### Crystals with the Heusler structure: lattice parameter a, minimum optical phonon frequency and elastic constant C12

In this section I turn to 11 crystals with the Heusler structure. Their lattice parameter a, minimum optical phonon frequency and elastic constant C12, as listed below, come from calculations with PBEsol that I carried out in the unnamed plane-wave code.

```json
[
  {"crystal": "TiHgPt2", "a (Å)": 6.38, "min. optical phonon at Γ (cm⁻¹)": 74, "C12 (GPa)": 209.8},
  {"crystal": "TaW2Mo", "a (Å)": 6.35, "min. optical phonon at Γ (cm⁻¹)": 168, "C12 (GPa)": 190.8},
  {"crystal": "FeRu2Pb", "a (Å)": 6.24, "min. optical phonon at Γ (cm⁻¹)": 163, "C12 (GPa)": 171.6},
  {"crystal": "RuWGe2", "a (Å)": 6.11, "min. optical phonon at Γ (cm⁻¹)": 63, "C12 (GPa)": 170.2},
  {"crystal": "IrWGe2", "a (Å)": 6.14, "min. optical phonon at Γ (cm⁻¹)": 116, "C12 (GPa)": 155.1},
  {"crystal": "InNi2Ag", "a (Å)": 6.08, "min. optical phonon at Γ (cm⁻¹)": 152, "C12 (GPa)": 155.0},
  {"crystal": "TiAlNi2", "a (Å)": 5.83, "min. optical phonon at Γ (cm⁻¹)": 116, "C12 (GPa)": 154.6},
  {"crystal": "AgPd2Sn", "a (Å)": 6.39, "min. optical phonon at Γ (cm⁻¹)": 121, "C12 (GPa)": 154.4},
  {"crystal": "Ti2CrPt", "a (Å)": 6.10, "min. optical phonon at Γ (cm⁻¹)": 207, "C12 (GPa)": 130.8},
  {"crystal": "MgScCu2", "a (Å)": 6.31, "min. optical phonon at Γ (cm⁻¹)": 99, "C12 (GPa)": 72.0},
  {"crystal": "Ac2ZnGe", "a (Å)": 7.67, "min. optical phonon at Γ (cm⁻¹)": 93, "C12 (GPa)": 40.6}
]
```

Of the crystals in the table, Ti2CrPt has the highest minimum optical phonon frequency, 207 cm⁻¹, and RuWGe2 the lowest, 63 cm⁻¹. Between lattice parameter a and minimum optical phonon frequency the table shows no evident connection. TaW2Mo and MgScCu2 have nearly the same lattice parameter a, 6.35 Å and 6.31 Å, but clearly different minimum optical phonon frequencies: 168 cm⁻¹ and 99 cm⁻¹.